The table below holds calculated values of density of states near the Fermi level and elastic constant C44 for 15 crystals that contain hafnium. All of them come from PBE runs in VASP 6.6.1.

```
crystal	structure	DOS within 0.2 eV of the Fermi level (states/eV per atom)	C44 (GPa)
HfAu	CsCl type	1.241	33
HfMn	CsCl type	1.188	53
HfAg3	Cu3Au type	1.167	39
HfCo	CsCl type	0.757	59
HfVN2	P4/mmm	0.706	116
Hf2Si	R-3m	0.414	87
Hf3NbN4	Pm-3m	0.402	104
HfSiN2	P4/mmm	0.399	24
Hf2CdAg	P4mm	0.380	68
HfCrN2	P4/mmm	0.350	124
HfTaNbC3	I4mm	0.320	178
HfMoN2	P-3m1	0.286	221
Hf2TaC3	I4/mmm	0.220	191
Hf2TiC3	P-3m1	0.146	184
HfC	rock salt	0.141	173
```

Crystals with a higher density of states near the Fermi level mostly have a lower elastic constant C44. HfCo breaks the pattern relative to HfSiN2. Its density of states near the Fermi level is higher (0.757 states/eV per atom against 0.399 states/eV per atom), and still its elastic constant C44 is higher (59 GPa against 24 GPa).

The density of states near the Fermi level barely separates Hf3NbN4 (0.402 states/eV per atom) from HfSiN2 (0.399 states/eV per atom), while the elastic constant C44 does: 104 GPa against 24 GPa. Crystals that contain carbon (4 of them) reach a mean elastic constant C44 of 182 GPa, against 84 GPa for the rest.